Status of the effective hole mass and effective electron mass calculations for single layers

The table below lists the effective hole mass and effective electron mass I have calculated so far for 12 single layers, using r2SCAN+rVV10 in VASP. I did not relax the structures in this step. They come from an earlier relaxation with PBEsol.

| crystal | hole mass (mₑ) | electron mass (mₑ) |
|---|---|---|
| ZrSnS4 | 0.5 | 0.77 |
| ZrPtS4 | 1.2 | 0.73 |
| Mo3TeS5 | 0.6 | 0.70 |
| ZrSn2S6 | 0.4 | 0.67 |
| W3TeS5 | 0.5 | 0.59 |
| B6SeC3S2 | 0.4 | 0.46 |
| B2CS | 0.4 | 0.46 |
| B2SeC | 0.2 | 0.42 |
| GaTe | 2.1 | 0.28 |
| BiSbS3 | 0.7 | 0.18 |
| BiSbSe3 | 0.6 | 0.13 |
| BiSbTe3 | 0.5 | 0.11 |

I find the largest effective electron mass for ZrSnS4, at 0.77 mₑ, and the smallest effective electron mass for BiSbTe3, at 0.11 mₑ. Knowing the effective electron mass of a crystal here tells me little about its effective hole mass. Among the crystals that contain antimony, 3 in all, the effective electron mass averages 0.14 mₑ, against 0.56 mₑ for the others.